**Record of volume per atom, formation energy and band gap for crystals that contain zinc**

For 13 crystals that contain zinc, the volume per atom, formation energy and band gap were calculated with r2SCAN using the unnamed plane-wave code. The results are tabulated below. The mean atomic mass in the table was not calculated in these runs. It follows from the formula.

```
crystal	structure	volume per atom (Å³)	formation energy (eV/atom)	mean atomic mass (u)	band gap (eV)
ZnAu2SnTe4	I-42m	31.581	-0.1916	136.05	0.00
Zn2Ge2Sb3P	C2	26.059	-0.0840	84.03	0.43
ZnAlCu12Bi2	P-6m2	13.912	0.1192	79.55	0.00
La2ZnGaNi8	P-6m2	14.630	-0.3297	73.54	0.00
Mg3ZnIn2	P-62m	21.735	-0.0406	61.32	0.00
TiZn3	Fm-3m	14.382	-0.1100	61.00	0.00
Zn3SiS	P3m1	18.821	-0.1296	51.26	0.00
ZnP2	Pna2_1	19.659	-0.3276	42.44	1.66
Zn2GeO3	P3m1	13.535	-1.2431	41.90	0.19
ZnO	wurtzite	11.809	-1.6330	40.69	1.24
MgTiZnSnO6	R3	10.860	-2.4648	35.23	3.30
ZnAl3GaCdO8	R3m	10.201	-2.5616	32.60	3.54
Mg4Zn2CdO7	C2/m	10.043	-2.2680	32.31	2.29
```

Similar formation energy did not mean similar band gap here. For La2ZnGaNi8 and ZnP2 the formation energy was −0.3297 eV/atom and −0.3276 eV/atom, while the band gap was 0.00 eV and 1.66 eV. The table showed a tendency for the band gap to be smaller in crystals whose formation energy was higher. Zn2Ge2Sb3P and La2ZnGaNi8 were one exception. Although Zn2Ge2Sb3P had the higher formation energy (−0.0840 eV/atom, against −0.3297 eV/atom for La2ZnGaNi8), its band gap of 0.43 eV was larger than the 0.00 eV of La2ZnGaNi8. Averaged over the 5 crystals that contain oxygen, the band gap was 2.11 eV, against 0.26 eV for the rest.